The table below gives the Poisson's ratio, maximum zone-centre phonon frequency without LO shift and estimated Vickers hardness of 8 crystals that contain phosphorus, calculated with GFN1-xTB in tblite. The mean atomic mass is not a calculated result but follows from the formula.

```
crystal          Poisson's ratio  max. phonon at Γ, no LO shift (cm⁻¹)  estimated Vickers hardness (GPa)  mean atomic mass (u)
In4As2PN (I-4)              0.36                                 396.1                               2.7                  81.8
In7As2P5 (C2)               0.35                                 347.8                               3.2                  79.2
AlIn5P6 (P3m1)              0.33                                 374.0                               4.0                  65.6
AlInP2 (R3m)                0.31                                 373.1                               4.5                  50.9
Al4As3P (Amm2)              0.31                                 392.5                               4.6                  45.5
Al4As3P (P-43m)             0.31                                 386.2                               4.6                  45.5
Al3AsP2 (Cm)                0.29                                 407.1                               5.2                  36.3
B3AsP2 (Cmc2_1)             0.17                                 770.5                              20.4                  28.2
```

For the 4 crystals that contain indium, the estimated Vickers hardness averages 3.6 GPa. The remaining entries average 8.7 GPa. At 20.4 GPa, the estimated Vickers hardness of B3AsP2 is the highest in the table. The estimated Vickers hardness of In4As2PN, at 2.7 GPa, is the lowest.